**Density and mean nearest-neighbour distance across crystals that contain sulfur**

The chgnet package calculations with CHGNet 0.3.0 gave the density and mean nearest-neighbour distance of the 13 crystals that contain sulfur set out in the table. It should be kept in mind that calculations of this sort leave open whether all these crystals can be made, and that some are only hypothetical.

```
crystal    structure  density (g/cm³)  mean nearest-neighbour distance (Å)
BaS        rock salt            4.221                                 3.22
ScS        rock salt            3.583                                 2.61
LaCuTeS       P2_1/c            6.279                                 2.54
PtSnS          P2_13            9.499                                 2.53
Mg2CdS3           Cc            2.946                                 2.48
ZnHgSeS          R3m            6.174                                 2.46
GaAuTeS          R3m            6.708                                 2.45
MgZn2CdS4       P3m1            3.671                                 2.40
Zn3HgS4         P3m1            4.994                                 2.38
LiNdSO        P4/nmm            4.889                                 2.38
AlGaS3          C2/m            3.321                                 2.32
ZnAlGaS4         I-4            3.165                                 2.30
Mn2S3           R-3c            4.657                                 2.28
```

For density, the extremes are PtSnS at 9.499 g/cm³ and Mg2CdS3 at 2.946 g/cm³, the former being the highest and the latter the lowest in the set. No obvious pattern links the mean nearest-neighbour distance of these crystals to their density. Nearly matching mean nearest-neighbour distance values, 2.48 Å for Mg2CdS3 and 2.46 Å for ZnHgSeS, sit alongside a clear difference in density, 2.946 g/cm³ against 6.174 g/cm³.